Consider 11 crystals of space group R-3. For each of them, band gap, mean nearest-neighbour distance and formation energy were calculated with r2SCAN, using VASP 6.6.1, and the results are collected in the table.

```
crystal    band gap (eV)  mean nearest-neighbour distance (Å)  formation energy (eV/atom)
NbAl10W              0.0                               2.7116                      -0.230
CoNiS3               0.0                               2.2383                      -0.424
CdPbO3               0.2                               2.1730                      -1.149
AlGa3O6              4.2                               1.9027                      -2.409
La3Pd2               0.0                               3.0080                      -0.687
KAsF6                6.3                               1.8820                      -2.644
BaTiB2O6             2.9                               1.5741                      -3.075
NiPt3As8             0.0                               2.4319                      -0.513
CdTiO3               3.5                               1.9581                      -2.575
Ir3RuO8              0.0                               1.9940                      -0.936
Sr2TaBiO6            2.8                               2.1314                      -2.787
```

If the rows are compared pairwise, the one with the larger mean nearest-neighbour distance usually also has the higher formation energy. Sr2TaBiO6 runs against this trend. Its mean nearest-neighbour distance is larger than that of AlGa3O6 (2.1314 Å against 1.9027 Å), yet its formation energy is lower (-2.787 eV/atom against -2.409 eV/atom).

La3Pd2 and CoNiS3 do not follow the tendency either. Here La3Pd2 has the larger mean nearest-neighbour distance, at 3.0080 Å against 2.2383 Å for CoNiS3, while its formation energy is lower, with -0.687 eV/atom against -0.424 eV/atom. At the top of the range stands NbAl10W, with a formation energy of -0.230 eV/atom. At the bottom stands BaTiB2O6, with -3.075 eV/atom.